The following table summarizes the formation energy, density, mean nearest-neighbour distance and net spin moment per atom of 12 crystals that contain nickel, as calculated with VASP at the r2SCAN level.

| crystal | structure | formation energy (eV/atom) | density (g/cm³) | mean nearest-neighbour distance (Å) | net moment per atom (μB) |
|---|---|---|---|---|---|
| La2CrNiO6 | Fm-3m | -2.82 | 7.0 | 2.07 | 0.4 |
| NiWPb2O6 | I4/m | -1.73 | 10.0 | 2.08 | 0.2 |
| Sr2NiWO6 | Fm-3m | -2.65 | 6.9 | 2.10 | 0.2 |
| Ba2NiF6 | I4/mmm | -3.57 | 5.6 | 2.25 | 0.2 |
| CoNi | CsCl type | 0.12 | 8.9 | 2.42 | 1.3 |
| Ni4Cu5Pt | P4/mmm | 0.05 | 10.8 | 2.45 | 0.1 |
| FeCoNi2 | P4/mmm | -0.11 | 8.9 | 2.46 | 1.5 |
| MnFeCo3Ni3 | P-4m2 | -0.09 | 8.6 | 2.48 | 1.8 |
| Zn2Ni5Cu | I4/mmm | -0.10 | 9.1 | 2.50 | 0.2 |
| LaNi5 | P6/mmm | -0.25 | 8.6 | 2.51 | 0.3 |
| In3Co3Ni2Pd4 | P3m1 | -0.13 | 10.0 | 2.59 | 0.5 |
| NiAg9 | P-6m2 | 0.09 | 10.2 | 2.81 | 0.0 |

Crystals with a higher formation energy tend to have a higher density as well. Contrary to this tendency, MnFeCo3Ni3 has a higher formation energy than NiWPb2O6 (-0.09 eV/atom against -1.73 eV/atom), while its density is lower (8.6 g/cm³ against 10.0 g/cm³). Among the crystals considered, CoNi has the highest formation energy, at 0.12 eV/atom, while the lowest formation energy, -3.57 eV/atom, is obtained for Ba2NiF6.

The synthesizability of these crystals cannot be inferred from calculations of this kind, and a number of them exist only on paper.